**Table of ionisation energy and band gap for films with (001) faces**

Using HSE06@PBE as implemented in GPAW, the ionisation energy and band gap were computed for 16 films with (001) faces. The table summarizes these values. Before these calculations, the structures had been relaxed with r2SCAN.

```
crystal         crystal structure             film  ionisation energy (eV)  band gap (eV)
Ag4WO4(001)                I4/mmm            7.3 Å                   5.431            0.7
PbS(001)                rock salt           14.8 Å                   4.612            1.2
YN(001)                 rock salt            7.4 Å                   3.888            1.5
Li4HN(001)                 I4_1/a           12.3 Å                   3.242            1.9
InCl(001)                    Cmcm           20.3 Å                   5.235            2.1
HfSe2(001)                 P2_1/c            6.6 Å                   6.595            2.3
SnO2(001)                    Pbcn            5.2 Å                   8.633            2.4
AlAs(001)                    Pa-3            3.5 Å                   6.056            2.6
Si(001)                   diamond  5.4 Å, H-capped                   5.784            2.7
CsI3(001)                    Pnma            5.2 Å                   6.668            3.0
Na4ZnCdS4(001)               I222            5.4 Å                   5.576            3.2
BaTeO3(001)                P2_1/m           13.5 Å                   6.061            3.9
GeO2(001)                P4_12_12           12.6 Å                   9.390            4.1
CsBaI3(001)                  Pnma           10.1 Å                   6.177            4.7
NaCl(001)               rock salt            5.6 Å                   7.862            6.4
NaBF4(001)                   Cmcm           13.8 Å                  11.102           10.1
```

In general, the ionisation energy is higher where the band gap is larger, with some exceptions. Not every pair follows this rule. With 3.2 eV against 2.3 eV, Na4ZnCdS4(001) has a larger band gap than HfSe2(001), but its ionisation energy is lower: 5.576 eV compared with 6.595 eV. BaTeO3(001) also departs from the tendency. Its band gap of 3.9 eV is larger than the 2.4 eV of SnO2(001), yet its ionisation energy, 6.061 eV, is lower than that of SnO2(001), which is 8.633 eV. The 3 crystals that contain sodium have a mean band gap of 6.6 eV, compared with 2.5 eV for the others.